The band gap, electron affinity and surface energy of films with (11-20) faces that contain antimony from calculation

We start with 11 films with (11-20) faces that contain antimony. Their band gap, electron affinity and surface energy were calculated with r2SCAN in GPAW, and the table shows the results.

```
crystal            crystal structure   film  band gap (eV)  electron affinity (eV)  surface energy (J/m²)
AlBSb2(11-20)                    R3m  8.0 Å          0.600                     4.4                   0.53
CaCuSb(11-20)               P6_3/mmc  8.8 Å          1.015                     3.0                   0.92
GaInSb2(11-20)                   R3m  4.5 Å          1.289                     3.8                   0.39
Ga2InSbAs2(11-20)               P3m1  6.4 Å          0.573                     4.6                   0.50
InAlSb2(11-20)                  P3m1  8.9 Å          1.305                     3.8                   0.46
AlIn2SbAs2(11-20)               P3m1  6.5 Å          0.642                     4.6                   0.55
In2SbAs(11-20)                   R3m  8.9 Å          1.009                     4.0                   0.46
Al3SbAs2(11-20)                 P3m1  6.2 Å          0.433                     4.9                   0.77
InSb(11-20)                 wurtzite  9.2 Å          1.298                     3.7                   0.39
AlIn2Sb3(11-20)                 P3m1  9.1 Å          1.083                     3.8                   0.48
Al2InSb3(11-20)                 P3m1  4.4 Å          1.657                     3.6                   0.46
```

Of all the crystals in the table, Al3SbAs2(11-20) has the largest electron affinity, at 4.9 eV, and CaCuSb(11-20) the smallest electron affinity, at 3.0 eV. Crystals with a larger band gap tend to have a smaller electron affinity, although the trend is not strict. Not every pair follows this pattern. Compare InAlSb2(11-20) and CaCuSb(11-20): InAlSb2(11-20) has the larger band gap, 1.305 eV to 1.015 eV, and still its electron affinity, 3.8 eV, is larger than the 3.0 eV of CaCuSb(11-20). Taking the mean electron affinity of the 4 crystals that contain arsenic gives 4.5 eV, and the same mean for all the others gives 3.7 eV.